Crystals of three elements: formation energy and mean nearest-neighbour distance

For 12 crystals of three elements I calculated the formation energy and mean nearest-neighbour distance with optPBE-vdW, running the calculations in VASP 6.6.1. The table lists the results.

```
crystal           formation energy (eV/atom)  mean nearest-neighbour distance (Å)
Se3C4N5 (P-1)                         0.4391                                1.494
CdCN2 (R-3m)                         -0.0126                                1.530
Bi4SeS (P-3m1)                       -0.1863                                3.025
Al2BAs3 (Imm2)                       -0.2496                                2.247
Pt6SiGe2 (P-62m)                     -0.3966                                2.506
Pd6SiGe2 (P-62m)                     -0.5384                                2.533
CrCo2S4 (P-42m)                      -0.5897                                2.162
PdSnCl6 (R-3)                        -0.8200                                2.500
Nb3SnS8 (P-3m1)                      -0.9540                                2.508
TiNbN2 (R-3m)                        -1.5018                                2.154
MnCdO3 (I4/mcm)                      -1.5530                                2.008
SrCuO2 (P4/mmm)                      -1.9468                                2.149
```

The mean nearest-neighbour distance ranges from 1.494 Å for Se3C4N5 up to 3.025 Å for Bi4SeS. The formation energy and the mean nearest-neighbour distance appear unrelated in this set of crystals.